# Computed minimum direct gap and effective electron mass for a set of crystals that contain tin

We calculated the minimum direct gap and effective electron mass of 7 crystals that contain tin with PW91 as implemented in PySCF, and the values are collected in the table. All crystal structures had been relaxed with PBE before these calculations.

| crystal | minimum direct gap (eV) | electron mass (mₑ) |
|---|---|---|
| Cs2Sn2Br3Cl3 (Pmmm) | 0.571 | 0.122 |
| Si4SnC5 (P3m1) | 2.584 | 0.332 |
| Si5Sn (P31m) | 0.469 | 0.281 |
| Cs2SnI3Cl3 (R3m) | 0.921 | 0.370 |
| Cs4SnS4 (P-43m) | 2.098 | 0.449 |
| Si3SnS8 (C2) | 2.273 | 0.612 |
| Cs2Sn2Br3Cl3 (P4mm) | 0.647 | 0.149 |

In most cases, a larger effective electron mass was accompanied by a larger minimum direct gap. Compared with Si4SnC5, Cs4SnS4 had a larger effective electron mass (0.449 mₑ against 0.332 mₑ) but a smaller minimum direct gap (2.098 eV against 2.584 eV), contrary to the trend. A mean effective electron mass of 0.214 mₑ was found for the 3 crystals that contain chlorine, against 0.418 mₑ for the others.